## Maximum atomic spin moment and lattice parameter a of crystals of space group P6_3/mcm that contain bismuth

Below you will find 7 crystals of space group P6_3/mcm that contain bismuth, together with their maximum atomic spin moment and lattice parameter a. These numbers were calculated using VASP 6.6.1 and PBE. Bear in mind that the mean atomic mass needs no calculation of this kind, since it comes straight from the formula.

```
crystal      max. spin moment of an atom (μB)  mean atomic mass (u)  a (Å)
Hf5CoBi3                                 0.00                175.37  8.824
La3MnBi5                                 3.65                168.51  9.758
Hf5FeBi3                                 0.00                175.03  8.847
Hf2Mn3CuBi3                              3.48                134.70  8.394
Sc5MnBi3                                 1.74                100.74  8.872
Ta5FeBi3                                 0.00                176.39  8.635
Mn5CuBi3                                 3.44                107.24  8.317
```

The lattice parameter a ranges from 8.317 Å for Mn5CuBi3 up to 9.758 Å for La3MnBi5. For these crystals, the maximum atomic spin moment and the lattice parameter a do not appear to be related in any clear way.